Calculated values (PET-OMat-S, UPET 0.3.1) of the volume per atom and density are tabulated for 12 crystals of space group Imma. The mean atomic mass requires no calculation beyond the formula.

\begin{tabular}{lrrr}
\hline
crystal & volume per atom (Å³) & mean atomic mass (u) & density (g/cm³) \\
\hline
AlGaTe3 & 29.20 & 96 & 5.45 \\
TaNbS5 & 25.05 & 62 & 4.11 \\
AlGaSe3 & 22.28 & 67 & 4.97 \\
GaInAs2 & 21.71 & 84 & 6.39 \\
Si5Ge2 & 21.27 & 41 & 3.19 \\
SrFePt & 19.52 & 113 & 9.60 \\
CrCuSnS4 & 19.16 & 52 & 4.49 \\
AlGaS3 & 18.53 & 39 & 3.46 \\
TiBe & 12.70 & 28 & 3.72 \\
Zn2SnO4 & 12.14 & 45 & 6.12 \\
FeNiO2 & 10.02 & 37 & 6.07 \\
LiNiO2 & 8.48 & 24 & 4.78 \\
\hline
\end{tabular}

The largest volume per atom in the table is found for AlGaTe3 (29.20 Å³), the smallest for LiNiO2 (8.48 Å³). A larger volume per atom tends to go with a higher mean atomic mass, though not in every case. TaNbS5 and SrFePt run against this. TaNbS5 has the larger volume per atom (25.05 Å³ against 19.52 Å³), but its mean atomic mass, 62 u, is lower than the 113 u of SrFePt. A mean volume per atom of 10.21 Å³ is found for the 3 crystals that contain oxygen, against 21.05 Å³ for the rest. For SrFePt and CrCuSnS4, the volumes per atom nearly coincide at 19.52 Å³ and 19.16 Å³, whereas the mean atomic mass is 113 u for SrFePt and 52 u for CrCuSnS4. With only one element changing down its group, the volume per atom increases throughout: AlGaS3 18.53 Å³, AlGaSe3 22.28 Å³, AlGaTe3 29.20 Å³.